Take 12 films that contain carbon. Their surface energy and mean nearest-neighbour distance, as listed below, were obtained from MACE-MPA-0 calculations in MACE.

```
crystal           crystal structure    film  surface energy (J/m²)  mean nearest-neighbour distance (Å)
ZrHfC2(10-10)                  R-3m   4.7 Å                    3.6                                 2.14
ZrTa2C3(10-10)                P-3m1  11.0 Å                    3.4                                 2.15
ZrTaC2(010)                    C2/m   8.0 Å                    3.0                                 2.19
ZrTa3C4(010)                 P2_1/m   8.0 Å                    2.9                                 2.16
ZrHf2CN2(10-10)               P-3m1   5.6 Å                    2.7                                 2.09
Zr3NbC2N2(11-20)               R-3m   6.4 Å                    2.6                                 2.15
TiNbCN(11-20)                   R3m   6.2 Å                    2.5                                 2.05
Ti2Mo2CN3(100)                 Imm2   5.7 Å                    2.0                                 2.02
HfTiC2(110)                  P4/mmm   8.9 Å                    2.0                                 2.18
Ti2NbCN2(010)                  Imm2   4.3 Å                    1.8                                 2.11
Y3C2I(11-20)                  P-3m1   7.5 Å                    1.1                                 2.48
In2CS(11-20)                   P3m1   3.8 Å                    0.5                                 2.21
```

Does the mean nearest-neighbour distance follow the surface energy? In this table, not in any clear way. Look at the 6 crystals that contain zirconium. On average their surface energy is 3.0 J/m². For the rest it is 1.6 J/m².